## Results for crystals that contain cobalt: c-axis product of resistivity and mean free path and net spin moment per atom

Here I collect 11 crystals that contain cobalt together with their c-axis product of resistivity and mean free path and net spin moment per atom. All values come from my own PBE calculations in VASP.

```json
[
  {"crystal": "Al2CoIr (P4/mmm)", "c-axis product of resistivity and mean free path (×10⁻¹⁶ Ω m²)": 25.56, "net moment per atom (μB)": 0.1},
  {"crystal": "Co2AgRh (P3m1)", "c-axis product of resistivity and mean free path (×10⁻¹⁶ Ω m²)": 15.62, "net moment per atom (μB)": 1.0},
  {"crystal": "CoNiSiGe (P4mm)", "c-axis product of resistivity and mean free path (×10⁻¹⁶ Ω m²)": 10.16, "net moment per atom (μB)": 0.1},
  {"crystal": "CoNi2Pt (R3m)", "c-axis product of resistivity and mean free path (×10⁻¹⁶ Ω m²)": 9.28, "net moment per atom (μB)": 0.8},
  {"crystal": "TlCo2S2 (I4/mmm)", "c-axis product of resistivity and mean free path (×10⁻¹⁶ Ω m²)": 55.33, "net moment per atom (μB)": 0.4},
  {"crystal": "InCo2Cu (P3m1)", "c-axis product of resistivity and mean free path (×10⁻¹⁶ Ω m²)": 13.52, "net moment per atom (μB)": 0.8},
  {"crystal": "CoIr (P-3m1)", "c-axis product of resistivity and mean free path (×10⁻¹⁶ Ω m²)": 8.63, "net moment per atom (μB)": 0.9},
  {"crystal": "Fe2CoNi (P3m1)", "c-axis product of resistivity and mean free path (×10⁻¹⁶ Ω m²)": 10.00, "net moment per atom (μB)": 1.8},
  {"crystal": "Co2NiAg (P4mm)", "c-axis product of resistivity and mean free path (×10⁻¹⁶ Ω m²)": 11.54, "net moment per atom (μB)": 1.0},
  {"crystal": "CoNiB2 (P4/mmm)", "c-axis product of resistivity and mean free path (×10⁻¹⁶ Ω m²)": 9.74, "net moment per atom (μB)": 0.2},
  {"crystal": "CoNiPdPt (P4mm)", "c-axis product of resistivity and mean free path (×10⁻¹⁶ Ω m²)": 9.81, "net moment per atom (μB)": 0.8}
]
```

Here net spin moment per atom and c-axis product of resistivity and mean free path do not follow each other in any obvious way. I find the largest c-axis product of resistivity and mean free path for TlCo2S2, at 55.33 ×10⁻¹⁶ Ω m², and the smallest for CoIr, at 8.63 ×10⁻¹⁶ Ω m². Of the crystals in the table, 6 contain nickel. Their mean c-axis product of resistivity and mean free path is 10.09 ×10⁻¹⁶ Ω m², against 23.73 ×10⁻¹⁶ Ω m² for the remaining ones.